Table of outward shift of the neighbours and maximum shift of a host atom for point defects in crystals that contain silicon

Each row is one of 7 point defects in crystals that contain silicon. The columns give the outward shift of the neighbours and maximum shift of a host atom. These are calculated values (MACE-MPA-0, MACE).

| crystal | crystal structure | defect | mean outward shift of neighbours (Å) | max. shift of a host atom (Å) |
|---|---|---|---|---|
| Si3Sn | P-4m2 | Sn-on-Si antisite (next to 2 Si and 2 Sn), cell of 32 atoms | 0.17 | 0.185 |
| SiGe | R-3m | Ge-on-Si antisite, cell of 52 atoms | 0.05 | 0.049 |
| Be4NiSi | F-43m | Be-on-Si antisite, cell of 24 atoms | −0.02 | 0.030 |
| Si5Ge | P2/m | Si-on-Ge antisite, cell of 24 atoms | −0.03 | 0.033 |
| SiC | wurtzite | C-on-Si antisite, −0.75% biaxial strain in the (0001) plane, cell of 36 atoms | −0.21 | 0.218 |
| Si | Cmcm | Si vacancy (site 1 of 3), cell of 35 atoms | −0.22 | 0.356 |
| Si4SnC5 | I-4 | C-on-Si antisite, cell of 30 atoms | −0.22 | 0.242 |

Crystals with a larger maximum shift of a host atom tend to have a smaller outward shift of the neighbours. Not all crystals follow it. The Sn-on-Si antisite in Si3Sn has a larger maximum shift of a host atom than the Be-on-Si antisite in Be4NiSi, 0.185 Å versus 0.030 Å. Its outward shift of the neighbours, however, is larger: 0.17 Å versus −0.02 Å.